# Minimum direct gap, mean nearest-neighbour distance and electron affinity for a set of films with (100) faces that contain oxygen

The values of minimum direct gap, mean nearest-neighbour distance and electron affinity in this table are calculated, not measured. They come from LDA runs in CP2K 2026.2 for 15 films with (100) faces that contain oxygen.

| crystal | crystal structure | film | minimum direct gap (eV) | mean nearest-neighbour distance (Å) | electron affinity (eV) |
|---|---|---|---|---|---|
| TiSiO4(100) | Cmmm | 12.5 Å | 1.104 | 1.77 | 6.8 |
| HgSO4(100) | Pmn2_1 | 16.4 Å | 1.882 | 1.61 | 6.4 |
| BSbO4(100) | I-4 | 12.0 Å | 2.442 | 1.52 | 4.3 |
| TiO2(100) | Pbcn | 6.8 Å | 2.540 | 1.82 | 5.6 |
| VAlO4(100) | I-4m2 | 3.7 Å | 3.008 | 1.74 | 5.2 |
| KLaTi2O6(100) | I-42m | 5.5 Å | 3.153 | 1.95 | 2.3 |
| SiGeO4(100) | P-42_1m | 8.6 Å | 3.183 | 1.75 | 5.6 |
| AlGaO3(100) | C2/m | 11.8 Å | 3.369 | 1.79 | 4.1 |
| MgGe3SnO8(100) | – | 10 Å, Sn at the surface | 3.434 | 1.89 | 3.0 |
| LaAlO3(100) | I4/mcm | 10.8 Å | 3.499 | 1.95 | 3.1 |
| ZrO2(100) | Pca2_1 | 5.3 Å | 3.663 | 1.99 | 4.1 |
| Si3Se2O4(100) | – | 8 Å, Se at the surface | 3.870 | 1.74 | 2.1 |
| Al2O3(100) | C2/m | 11.5 Å | 4.721 | 1.77 | 2.6 |
| Si3S2O4(100) | – | 8 Å, S at the surface | 4.786 | 1.72 | 2.0 |
| CaSO4(100) | Cmcm | 7.0 Å | 5.795 | 1.62 | 2.0 |

- The electron affinity tends to fall as the minimum direct gap rises. Some crystals do not follow this.
- Compare ZrO2(100) with KLaTi2O6(100). The minimum direct gap of ZrO2(100) is larger, at 3.663 eV versus 3.153 eV. Its electron affinity, at 4.1 eV versus 2.3 eV, is larger all the same.
- KLaTi2O6(100) and SiGeO4(100) match closely in minimum direct gap (3.153 eV, 3.183 eV). Their electron affinity values of 2.3 eV and 5.6 eV do not.